The values in the table below are the mean nearest-neighbour distance, density and band gap of 9 crystals that contain oxygen, calculated with RPBE+U using VASP. The mean atomic mass is listed only for reference, since it follows from the formula rather than from the calculations.

```
crystal            mean nearest-neighbour distance (Å)  density (g/cm³)  mean atomic mass (u)  band gap (eV)
ZrHfSi2O8 (I-4m2)                               1.7321             5.55                 37.82            4.6
ZrHfGe2O8 (I-4m2)                               1.8369             6.15                 45.25            4.1
ZnCO3 (R-3c)                                    1.4683             4.30                 25.08            4.1
ZrHfTi2O8 (I-4m2)                               1.8874             5.31                 41.12            3.6
HfSnO4 (R-3m)                                   2.2047             8.83                 60.20            2.0
CuO (P4_2/mmc)                                  1.9760             5.73                 39.77            0.0
ZnO (P4_2/mmc)                                  2.0223             5.51                 40.69            0.0
AlCuO2 (P4mm)                                   1.9774             4.53                 30.63            0.0
CuScO2 (P4/mmm)                                 2.0697             5.30                 35.12            0.0
```

No crystal in the table has a density above that of HfSnO4, which is 8.83 g/cm³, or below that of ZnCO3, which is 4.30 g/cm³. The density follows the mean atomic mass fairly well, in the sense that crystals whose mean atomic mass is higher mostly have a higher density too. An example that does not follow the pattern is ZrHfTi2O8, whose mean atomic mass of 41.12 u exceeds the 37.82 u of ZrHfSi2O8, while the density of ZrHfTi2O8 (5.31 g/cm³) is lower than that of ZrHfSi2O8 (5.55 g/cm³). ZrHfTi2O8 is the less dense of the two even though its atoms are heavier, because they take up more room, 12.867 Å³ per atom against 11.309 Å³ for ZrHfSi2O8. Since density is the mean atomic mass divided by the volume per atom, this accounts for it entirely. Averaged over the 4 crystals that contain hafnium, the density is 6.46 g/cm³, compared with 5.07 g/cm³ for the rest.